The volume per atom and minimum direct gap of crystals that contain magnesium as calculated

This table holds calculated volume per atom and minimum direct gap for 8 crystals that contain magnesium. I ran the calculations in Quantum ESPRESSO 7.5 at the PBEsol level. Unlike the other columns, the mean atomic mass comes from the formula, not from the calculations.

```
crystal     structure  volume per atom (Å³)  mean atomic mass (u)  minimum direct gap (eV)
MgScTe2I        I-4m2                 33.69                  90.3                      0.8
MgSnSe2          R-3m                 23.62                  75.2                      0.4
Mg7CdTe2S6       P3m1                 25.18                  45.6                      0.7
MgZn2O3            R3                 11.81                  33.8                      1.5
RbLiMgF4       P4/mmm                 14.90                  27.5                      5.6
Mg3ZnO4          Cmmm                  9.44                  25.3                      3.4
MgAl2O4          Imma                  9.37                  20.3                      4.7
Li2Mg2PN          R3m                 13.84                  17.9                      0.6
```

As a rule, the mean atomic mass and the volume per atom rise together in this table, though not in every case. I note Mg3ZnO4 and Li2Mg2PN as one departure from the rule. The mean atomic mass of Mg3ZnO4 (25.3 u) is higher than that of Li2Mg2PN (17.9 u), and still its volume per atom, 9.44 Å³, is smaller than 13.84 Å³. I cannot tell from these calculations whether every crystal listed here can be made. Some are known only on paper.